The table below lists the band gaps of 16 crystals that contain oxygen, which I calculated with B3LYP in VASP. The crystal structures had been relaxed beforehand with a different method, PBE. The mean atomic mass is taken from the formula, so it is not a calculated result like the rest of the table. Whether all of these crystals can actually be made is not something these calculations reveal, and some are known only on paper.

| crystal | mean atomic mass (u) | band gap (eV) |
|---|---|---|
| ScAlO3 (Pnma) | 23.99 | 6.7 |
| ZrHfO4 (Pban) | 55.62 | 6.2 |
| ZrO2 (Pbcn) | 41.07 | 6.2 |
| TaNbP2O10 (P4mm) | 35.41 | 5.0 |
| BaZr2PbO6 (P4/mmm) | 62.30 | 4.9 |
| RbHO (P2_1/m) | 34.16 | 4.9 |
| Hf2N2O (Cmc2_1) | 80.20 | 4.8 |
| Ba3TiO5 (I4/mcm) | 59.98 | 4.5 |
| Zr2HfTiO8 (Immm) | 44.73 | 4.3 |
| Ba2HfTiO6 (P4/mmm) | 59.70 | 4.0 |
| Ba2ZrTiO6 (P4/mmm) | 50.97 | 4.0 |
| BaAu2O4 (I4_1/a) | 85.04 | 3.3 |
| ZrSiGe2O8 (Pmmm) | 32.71 | 3.2 |
| Na2TaNbO6 (P4/mmm) | 41.58 | 3.2 |
| TiGeO4 (Cmmm) | 30.75 | 3.0 |
| ZrPbSeO2 (P4/mmm) | 81.88 | 2.1 |

I can make out no clear relation between mean atomic mass and band gap in this table. With 41.07 u and 41.58 u, ZrO2 and Na2TaNbO6 are almost equal in mean atomic mass. Their band gap, however, is 6.2 eV and 3.2 eV.